## Data on crystals that contain nickel: density of states near the Fermi level and Fermi velocity

Each of the 20 crystals that contain nickel below appears with its density of states near the Fermi level and Fermi velocity, computed with LDA in VASP 6.6.1. Before these calculations, all structures had been relaxed with PBE.

<table>
<tr><th>crystal</th><th>structure</th><th>DOS within 0.2 eV of the Fermi level (states/eV per atom)</th><th>mean Fermi velocity (×10⁵ m/s)</th></tr>
<tr><td>CoNi2Ru</td><td>F-43m</td><td>2.0</td><td>1.429</td></tr>
<tr><td>MnCoNi2</td><td>F-43m</td><td>1.8</td><td>1.363</td></tr>
<tr><td>MnCoNiPd</td><td>Pmmm</td><td>1.4</td><td>2.222</td></tr>
<tr><td>Fe2CoNi</td><td>P4/mmm</td><td>1.3</td><td>2.061</td></tr>
<tr><td>CoNi2Pd</td><td>P4/mmm</td><td>1.3</td><td>2.758</td></tr>
<tr><td>CoNi2Cu</td><td>F-43m</td><td>1.2</td><td>1.694</td></tr>
<tr><td>CoNi2Mo</td><td>F-43m</td><td>1.2</td><td>1.921</td></tr>
<tr><td>Fe2CoNi</td><td>Imm2</td><td>1.2</td><td>2.266</td></tr>
<tr><td>MnFeNiPd</td><td>Pmmm</td><td>1.2</td><td>2.664</td></tr>
<tr><td>TiAl2Ni</td><td>I4/mmm</td><td>1.1</td><td>1.982</td></tr>
<tr><td>FeCoNiPt</td><td>P4mm</td><td>1.0</td><td>2.418</td></tr>
<tr><td>FeNi3</td><td>Cu3Au type</td><td>0.9</td><td>2.850</td></tr>
<tr><td>Al2CoNi</td><td>P4/mmm</td><td>0.7</td><td>3.515</td></tr>
<tr><td>NiPdTeSe</td><td>P3m1</td><td>0.6</td><td>4.309</td></tr>
<tr><td>InNiCu</td><td>P3m1</td><td>0.5</td><td>5.918</td></tr>
<tr><td>CoNiSi2</td><td>Pmm2</td><td>0.5</td><td>3.216</td></tr>
<tr><td>NiB</td><td>Cmcm</td><td>0.3</td><td>4.571</td></tr>
<tr><td>NiSi</td><td>Pmmn</td><td>0.3</td><td>5.863</td></tr>
<tr><td>NiPtSiGe</td><td>P4mm</td><td>0.3</td><td>5.963</td></tr>
<tr><td>Al2NiCu</td><td>P4/mmm</td><td>0.2</td><td>9.356</td></tr>
</table>

Among these crystals, the highest Fermi velocity belongs to Al2NiCu, at 9.356 ×10⁵ m/s, and the lowest to MnCoNi2, at 1.363 ×10⁵ m/s. There is a tendency for the density of states near the Fermi level to be lower where the Fermi velocity is higher. This does not hold for CoNi2Pd and TiAl2Ni. The Fermi velocity of CoNi2Pd is higher (2.758 ×10⁵ m/s against 1.982 ×10⁵ m/s), while its density of states near the Fermi level is higher (1.3 states/eV per atom against 1.1 states/eV per atom). An exception of the same kind is MnCoNiPd compared with CoNi2Cu. Here MnCoNiPd has the higher Fermi velocity (2.222 ×10⁵ m/s against 1.694 ×10⁵ m/s for CoNi2Cu), and its density of states near the Fermi level is nevertheless higher (1.4 states/eV per atom against 1.2 states/eV per atom).